Young's modulus, elastic constant C12 and lattice parameter a for crystals of space group I-42m that contain selenium

We start from a table of 9 crystals of space group I-42m that contain selenium. For each one it gives the Young's modulus, elastic constant C12 and lattice parameter a, as calculated with PET-OMat-S in UPET.

| crystal | Young's modulus (GPa) | C12 (GPa) | a (Å) |
|---|---|---|---|
| MgAl2Se4 | 48.87 | 40.08 | 5.5056 |
| Ca2GaAgSe4 | 19.18 | 35.38 | 6.3479 |
| Mg2AlCuSe4 | 58.22 | 44.08 | 5.8158 |
| Ga2NiSe4 | 38.32 | 28.18 | 5.4245 |
| MgAg2SiSe4 | 40.20 | 42.12 | 5.8292 |
| Rb3SbSe4 | 5.68 | 9.56 | 7.5111 |
| GaCu2AgSe4 | 35.86 | 58.59 | 5.7873 |
| NbCu3Se4 | 40.87 | 58.17 | 5.6365 |
| Ag3AsSe4 | 32.46 | 39.45 | 6.0544 |

If we order the crystals by Young's modulus, the lattice parameter a mostly falls along the list. A case that runs against it is Mg2AlCuSe4, whose Young's modulus of 58.22 GPa exceeds the 38.32 GPa of Ga2NiSe4, while its lattice parameter a of 5.8158 Å is larger than the value for Ga2NiSe4, 5.4245 Å. The trend also fails for MgAg2SiSe4 and GaCu2AgSe4: MgAg2SiSe4 has the higher Young's modulus of the two (40.20 GPa against 35.86 GPa), but its lattice parameter a is larger, 5.8292 Å compared with 5.7873 Å for GaCu2AgSe4. The largest lattice parameter a in the table is that of Rb3SbSe4, at 7.5111 Å. At the other end stands Ga2NiSe4, with 5.4245 Å.